The table lists 21 crystals that contain gallium with their transverse speed of sound, density and volume per atom, calculated with MACE-MPA-0 in MACE 0.3.16.

| crystal | transverse speed of sound (km/s) | density (g/cm³) | volume per atom (Å³) |
|---|---|---|---|
| Al4GaP5 (Imm2) | 4.0 | 2.66 | 20.738 |
| YSc2Ga2N5 (R-3m) | 3.8 | 5.68 | 11.349 |
| GaB2AsN4 (Pm) | 3.8 | 5.03 | 9.172 |
| LaAl2Ga5O12 (R3) | 3.5 | 5.84 | 10.428 |
| Na2Ga2SiGe3O12 (P1) | 3.4 | 4.41 | 11.729 |
| GaP (R-3m) | 3.2 | 4.05 | 20.649 |
| GaInN2 (P-4m2) | 3.0 | 6.42 | 13.747 |
| La2AlGaO6 (C2/m) | 3.0 | 6.71 | 11.649 |
| ScVGa2 (Pmmm) | 2.9 | 6.00 | 16.290 |
| BaGaBO4 (Pnma) | 2.8 | 5.10 | 13.099 |
| Al3GaSbAs3 (Pmm2) | 2.7 | 4.14 | 24.910 |
| AlGaW4C2 (P-6m2) | 2.6 | 13.50 | 13.162 |
| Al2GaInSbAs3 (Cm) | 2.4 | 4.60 | 26.415 |
| Ga3CuAs2Se2 (P-4m2) | 2.3 | 5.18 | 23.263 |
| Ta12Ga3Ge (Fm-3) | 2.2 | 15.28 | 16.667 |
| GaIn5As4N2 (P1) | 2.1 | 5.82 | 23.113 |
| GaInAs2 (R3m) | 2.1 | 5.17 | 26.828 |
| Ba6AlGaO10 (I-42m) | 1.9 | 5.57 | 17.913 |
| Ga4Te2SeS (Pm) | 1.7 | 4.63 | 28.918 |
| Al2Ga3InSb4As2 (C2) | 1.6 | 6.07 | 23.151 |
| NaGaSe2 (I-42d) | 1.5 | 3.82 | 27.224 |

Of all entries, the transverse speed of sound is highest for Al4GaP5, at 4.0 km/s, and lowest for NaGaSe2, at 1.5 km/s. As a rule, the volume per atom falls as the transverse speed of sound rises in this table. Against the tendency, the volume per atom of Al4GaP5 is larger than that of BaGaBO4 (20.738 Å³ against 13.099 Å³), although Al4GaP5 has the higher transverse speed of sound (4.0 km/s against 2.8 km/s).